**Crystals of space group Im-3m that contain tungsten and their calculated density and lattice parameter a**

For 13 crystals of space group Im-3m that contain tungsten, the table reports density and lattice parameter a as obtained from calculations with PBE. These calculations were carried out in VASP 6.6.1. The column of mean atomic masses is derived from the formulas, not from the calculations.

```
crystal  mean atomic mass (u)  density (g/cm³)  a (Å)
WTe4                   138.85             7.75  6.675
W4Ge                   161.60            14.24  5.734
WSi4                    59.24             5.50  5.633
NaRu3W4                132.69            14.29  6.273
WC4                     46.38             6.88  4.820
W3B5                    75.70            12.38  5.456
WGe4                    94.87             7.56  5.930
Zn4W                    89.07             6.92  5.979
WS3                     70.00             7.46  4.997
TaW3O4                  99.56            14.60  5.659
Cu4W                    87.60             8.03  5.659
Zr3W                   114.38             8.30  5.677
Ti4W                    75.06             5.94  5.942
```

The lattice parameter a ranges from 4.820 Å for WC4 to 6.675 Å for WTe4. Where the mean atomic mass is higher, the lattice parameter a is usually larger as well. A counterexample is found in TaW3O4 and Ti4W. With 99.56 u against 75.06 u, TaW3O4 has the higher mean atomic mass. With 5.659 Å against 5.942 Å, its lattice parameter a is still smaller than that of Ti4W.